**On the density of states near the Fermi level and work function of films with (010) faces**

We consider here 15 films with (010) faces, whose density of states near the Fermi level and work function were computed with LDA in GPAW and are listed in the table that follows. The crystal structures had previously been relaxed with PBEsol.

<table>
<tr><th>crystal</th><th>crystal structure</th><th>film</th><th>DOS within 0.2 eV of the Fermi level (states/eV per atom)</th><th>work function (eV)</th></tr>
<tr><td>Si3Ge3PbC(010)</td><td>Cm</td><td>11.5 Å</td><td>0.294</td><td>4.47</td></tr>
<tr><td>TiSiGe(010)</td><td>C2/c</td><td>8.4 Å</td><td>0.577</td><td>4.72</td></tr>
<tr><td>FeCo2NiB4(010)</td><td>–</td><td>8 Å, Ni at the surface</td><td>0.694</td><td>5.39</td></tr>
<tr><td>ZrHfIn2(010)</td><td>P2_1/m</td><td>6.1 Å</td><td>0.984</td><td>4.45</td></tr>
<tr><td>PdPtGe2(010)</td><td>Pmn2_1</td><td>17.2 Å</td><td>0.386</td><td>4.93</td></tr>
<tr><td>Nb2AsP(010)</td><td>Imm2</td><td>6.8 Å</td><td>0.644</td><td>4.85</td></tr>
<tr><td>CaSn(010)</td><td>Cmcm</td><td>11.5 Å</td><td>0.468</td><td>2.76</td></tr>
<tr><td>HfTa3(010)</td><td>Cmmm</td><td>11.8 Å</td><td>1.459</td><td>4.53</td></tr>
<tr><td>Li2Ga(010)</td><td>Cmcm</td><td>14.0 Å</td><td>0.384</td><td>3.68</td></tr>
<tr><td>WMo(010)</td><td>Cmmm</td><td>4.4 Å</td><td>1.068</td><td>4.75</td></tr>
<tr><td>PdPt5Ge3(010)</td><td>Amm2</td><td>11.8 Å</td><td>0.306</td><td>5.43</td></tr>
<tr><td>TaNbB2(010)</td><td>Amm2</td><td>6.5 Å</td><td>0.669</td><td>4.44</td></tr>
<tr><td>TiTaAl4(010)</td><td>Amm2</td><td>5.9 Å</td><td>0.613</td><td>4.47</td></tr>
<tr><td>InAg2Sn(010)</td><td>–</td><td>10 Å, In at the surface</td><td>0.392</td><td>4.45</td></tr>
<tr><td>TiMo(010)</td><td>Cmmm</td><td>13.9 Å</td><td>1.176</td><td>4.86</td></tr>
</table>

One looks in vain here for a systematic link between the work function and the density of states near the Fermi level. The extremes of work function are found in PdPt5Ge3(010) (5.43 eV) and CaSn(010) (2.76 eV).